# Point defects in crystals that contain titanium: change in volume per atom and distance to the site's neighbours

For 19 point defects in crystals that contain titanium we calculated the change in volume per atom and distance to the site's neighbours with PET-OMat-S, using UPET 0.3.1, and the results are collected in the following table.

| crystal | crystal structure | defect | change in volume (%) | mean distance to neighbours (Å) |
|---|---|---|---|---|
| Ti2CN | R-3m | Pb-doped, cell of 28 atoms | 3.8 | 2.2776 |
| LiTi2O4 | spinel | 12.5% B | 3.6 | 2.1163 |
| HfTiNi2O6 | R3 | Sb-doped, cell of 40 atoms | 3.2 | 2.2776 |
| TiGeO4 | P-42_1m | Nb-doped, cell of 24 atoms | 2.4 | 2.0229 |
| Zr2HfTiO8 | Pm | Cu-doped, cell of 48 atoms | 1.5 | 2.1764 |
| TiMoSi2 | Pmn2_1 | 12.5% Zr | 1.3 | 2.6806 |
| Sr2TiO4 | I4/mmm | W-doped, cell of 63 atoms | 0.9 | 1.9937 |
| Hf2TiC3 | P-3m1 | Nb-doped, cell of 24 atoms | 0.7 | 2.2515 |
| Ba2HfTiO6 | Pmm2 | 16.7% N | 0.7 | 1.9656 |
| TiTaRe2 | Heusler | Nb-doped, cell of 32 atoms | 0.5 | 2.7533 |
| Ti4Si7Ge | C2 | Ta-doped, cell of 24 atoms | 0.5 | 2.8699 |
| Ti2VN3 | I4/mmm | Co-doped, cell of 30 atoms | 0.3 | 2.1313 |
| Ti3InC | Pm-3m | 4.17% Ta | 0.3 | 2.1742 |
| Ti2Ta2NbC5 | R3m | 25% W | 0.3 | 2.1905 |
| TiNiSi | half-Heusler | 12.5% Co | 0.0 | 2.3891 |
| TiNbAl6 | C2/m | Ga-doped, cell of 24 atoms | -0.1 | 2.8306 |
| ZrTiO4 | P2/c | Hf-doped, cell of 24 atoms | -0.3 | 2.2323 |
| Ti3PbO8 | Cmmm | In-doped, cell of 48 atoms | -0.4 | 2.1694 |
| TiNb2MoN4 | P-3m1 | Mn-doped, cell of 32 atoms | -1.2 | 2.1050 |

Pb-doped Ti2CN has the largest change in volume per atom here, 3.8 %, while Mn-doped TiNb2MoN4 has the smallest change in volume per atom, -1.2 %. Knowing the distance to the site's neighbours of a crystal here tells us little about its change in volume per atom. Pb-doped Ti2CN and Nb-doped Hf2TiC3 have nearly the same distance to the site's neighbours (2.2776 Å and 2.2515 Å) but clearly different changes in volume per atom: 3.8 % and 0.7 %. Averaged over the 3 crystals that contain niobium, the change in volume per atom is -0.3 %. For the rest it is 1.2 %.